The bulk modulus, effective hole mass and Young's modulus of 8 crystals that contain tellurium in this table come from PBEsol calculations in the unnamed plane-wave code.

```
crystal	structure	bulk modulus (GPa)	hole mass (mₑ)	Young's modulus (GPa)
Cd4TeSe2S	Pm	50	0.161	40.7
AlAgSiTe2Se2	C2	36	0.277	48.8
LiTaTeO6	Imma	114	1.299	201.7
Zn4TeSe3	P-43m	61	0.198	71.2
ZnAlSbTe	R3m	51	0.185	67.7
LiIn2AgTe4	I-4	33	0.229	32.5
Zn4TeSe2S	P3m1	62	0.254	72.1
ZnCd3Te2S2	Cmm2	52	0.177	47.0
```

Crystals with a higher Young's modulus mostly have a higher bulk modulus as well. The trend fails for AlAgSiTe2Se2 against Cd4TeSe2S. Young's modulus: 48.8 GPa and 40.7 GPa. Bulk modulus: 36 GPa and 50 GPa. So AlAgSiTe2Se2 has the higher Young's modulus, yet its bulk modulus is lower. Not every crystal here is known to be makeable. Calculations of this kind cannot settle that, and some of these crystals exist only on paper.